Calculated band gaps of crystals that contain tin

Calculated with B3PW91 in PySCF 2.15.1, the band gaps of 6 crystals that contain tin are collected in the table below. Structures used here come from an earlier relaxation with PBE+D3(BJ). The mean atomic mass is not a calculated result but follows from the formula.

\begin{tabular}{lrr}
\hline
crystal & band gap (eV) & mean atomic mass (u) \\
\hline
SnSeS (P6\_3mc) & 1.621 & 77 \\
SnSeS (P2/m) & 1.799 & 77 \\
SnSeS (P2\_1/m) & 1.701 & 77 \\
SnSeS (P3m1) & 1.826 & 77 \\
SnSe2 (CdI2 type) & 1.330 & 92 \\
SnPbP2 (P3m1) & 1.347 & 97 \\
\hline
\end{tabular}

Of all entries, SnSeS (P3m1) shows the largest band gap and SnSe2 the smallest, with 1.826 eV and 1.330 eV respectively. In general, a larger band gap goes with a lower mean atomic mass in this table. An exception is SnPbP2 against SnSe2: SnPbP2 has the larger band gap of the two (1.347 eV against 1.330 eV), yet its mean atomic mass of 97 u is higher than that of SnSe2 (92 u).